# Calculated band gaps of crystals of space group I4/mmm

The table collects the calculated band gaps of 11 crystals of space group I4/mmm, obtained with PBE0@PBE as implemented in GPAW. The geometries used here had been obtained beforehand by relaxation with r2SCAN. The mean atomic mass is not a result of the calculations but follows directly from the chemical formula.

```
crystal	band gap (eV)	mean atomic mass (u)
Ba4Sb2O	1.855	116
ZnCd2Br4F2	3.768	72
Ca3H2I4	4.441	70
Ba3Sn2O7	4.222	63
BaO2	4.721	56
Ca4CBr4	1.639	55
Na3BrCl2	6.703	37
Ca4CCl4	2.373	35
CaS2	2.925	35
CaO2	6.019	24
CaC2	3.340	21
```

The largest band gap in the table is found for Na3BrCl2 (6.703 eV), and the smallest band gap for Ca4CBr4 (1.639 eV). Within this set, the band gap cannot be inferred from the mean atomic mass, as no clear trend connects the two.